## Lattice parameter a, density and Fermi velocity of crystals of space group P3m1 that contain carbon

For 6 crystals of space group P3m1 that contain carbon, the lattice parameter a, density and Fermi velocity were calculated with PBE using SIESTA, and the results are collected in the table below. The mean atomic mass is not a result of the calculations. It follows directly from the chemical formula.

| crystal | mean atomic mass (u) | a (Å) | density (g/cm³) | mean Fermi velocity (×10⁵ m/s) |
|---|---|---|---|---|
| NbSiC2 | 36.3 | 3.2266 | 4.799 | 2.94 |
| WSiC2 | 59.0 | 3.1248 | 8.290 | 4.62 |
| VWCO | 65.7 | 2.9760 | 9.303 | 1.83 |
| NbWCO | 76.2 | 3.0472 | 9.802 | 1.98 |
| TaWCO | 98.2 | 3.0299 | 12.675 | 2.01 |
| TaWC | 125.6 | 3.1031 | 15.677 | 6.61 |

At the top of the range for lattice parameter a is NbSiC2, with 3.2266 Å. At the bottom is VWCO, with 2.9760 Å. Crystals with a larger lattice parameter a tend to have a higher Fermi velocity as well, although the trend is not perfect.

The trend does not hold everywhere. Compare NbSiC2 and TaWC, with a lattice parameter a of 3.2266 Å and 3.1031 Å respectively. Although NbSiC2 has the larger lattice parameter a, its Fermi velocity of 2.94 ×10⁵ m/s is lower than the 6.61 ×10⁵ m/s found for TaWC. The mean lattice parameter a is 3.0177 Å among the 3 crystals that contain oxygen and 3.1515 Å among the remainder. Some of the crystals considered here are hypothetical, and calculations of this sort do not reveal which of them could be made.